# Crystals that contain oxygen: calculated formation energy and band gap

For 11 crystals that contain oxygen, the formation energy and band gap were calculated with RPBE. The program used was SIESTA 5.4.2. The table below shows the results.

| crystal | formation energy (eV/atom) | band gap (eV) |
|---|---|---|
| LiCo2CuO4 (C2/m) | -0.96 | 0.6 |
| VAlCu4O8 (P2/m) | -1.19 | 0.0 |
| GeO2 (P6_222) | -1.25 | 2.5 |
| ZnCdO2 (P3m1) | -1.26 | 0.2 |
| BaIrO3 (cubic perovskite) | -1.50 | 0.0 |
| GaInO3 (R32) | -1.58 | 1.1 |
| TiWO5 (Pmn2_1) | -2.37 | 1.3 |
| ZrSiO4 (Pmc2_1) | -2.68 | 3.0 |
| TaNbO5 (Pmn2_1) | -2.73 | 2.2 |
| ZrHfO4 (I4_1/a) | -3.31 | 4.2 |
| Y2O3 (R-3c) | -3.46 | 4.6 |

When the crystals are compared by band gap, those with a larger band gap mostly have a lower formation energy. Compare GeO2 and GaInO3. GeO2 has the larger band gap, 2.5 eV against 1.1 eV. Its formation energy, however, is higher: -1.25 eV/atom against -1.58 eV/atom.